### Effective electron mass and mean nearest-neighbour distance of crystals of space group Cmmm that contain oxygen

Using the unnamed code with r2SCAN, we calculated the effective electron mass and mean nearest-neighbour distance for 14 crystals of space group Cmmm that contain oxygen. The table shows what came out.

```
crystal	electron mass (mₑ)	mean nearest-neighbour distance (Å)
Ti2Sn3O10	0.90	1.986
Hf2Sn3O10	0.36	2.068
NbAsO4	0.28	2.004
Ba2SrZr3O9	0.52	2.259
BaSrO4	0.59	1.870
SrCaHf2O6	0.53	2.166
SrCaZr2O6	0.55	2.179
TiGeO4	0.64	1.906
Ge2Sn3O10	0.22	1.934
Na6AgAuO4	1.15	2.147
MoTeO6	0.40	1.890
SrCaTi2O6	0.61	2.066
HfSiSn2O8	0.32	1.914
VGaO4	0.82	1.874
```

Knowing the effective electron mass of a crystal here tells us little about its mean nearest-neighbour distance. Replacing one element by heavier members of its group, SrCaTi2O6 2.066 Å, SrCaZr2O6 2.179 Å, SrCaHf2O6 2.166 Å, does not shift the mean nearest-neighbour distance the same way at every step.